Calculations with HISS in the unnamed code provided the density and mean nearest-neighbour distance of 16 crystals that contain germanium, which are presented in the following table. The mean atomic mass is determined by the formula of each crystal and is therefore independent of the calculations.

```
crystal             structure  density (g/cm³)  mean atomic mass (u)  mean nearest-neighbour distance (Å)
Ca2SiGeO6               Fm-3m              4.8                    28                                1.940
CaGeO3       cubic perovskite              5.2                    32                                2.009
SrCaGe2O6                Pmma              5.8                    37                                2.017
Sc2Al4FeGe2            I4/mmm              4.4                    44                                2.548
AlNi2Ge                P4/mmm              7.7                    54                                2.477
MgGeAs2                 I-42d              4.2                    62                                2.468
Sc2Ga4FeGe2            I4/mmm              6.3                    63                                2.552
FeCoRuGe                 P3m1              9.6                    72                                2.484
FeAg2GeSe4             Pmn2_1              5.4                    83                                2.437
MgGeSb2                 I-42d              4.6                    85                                2.677
GePbP2                  I-42d              6.0                    85                                2.466
Ti2W2SiGe                P4mm             10.0                    94                                2.549
BaGe2               CdI2 type              5.7                    94                                2.831
GeSn              zinc blende              5.6                    96                                2.634
ZrMnIrGe                F-43m             11.6                   103                                2.674
TiPtGe           half-Heusler             10.2                   105                                2.558
```

- In the majority of cases, the crystals of higher mean atomic mass are also those of larger mean nearest-neighbour distance.
- One departure from the trend concerns FeAg2GeSe4 and Sc2Al4FeGe2. With 83 u against 44 u, FeAg2GeSe4 has the higher mean atomic mass, but its mean nearest-neighbour distance (2.437 Å) is smaller than that of Sc2Al4FeGe2 (2.548 Å).
- The largest mean nearest-neighbour distance in the table belongs to BaGe2, with 2.831 Å. At the other end of the range lies Ca2SiGeO6, with 1.940 Å.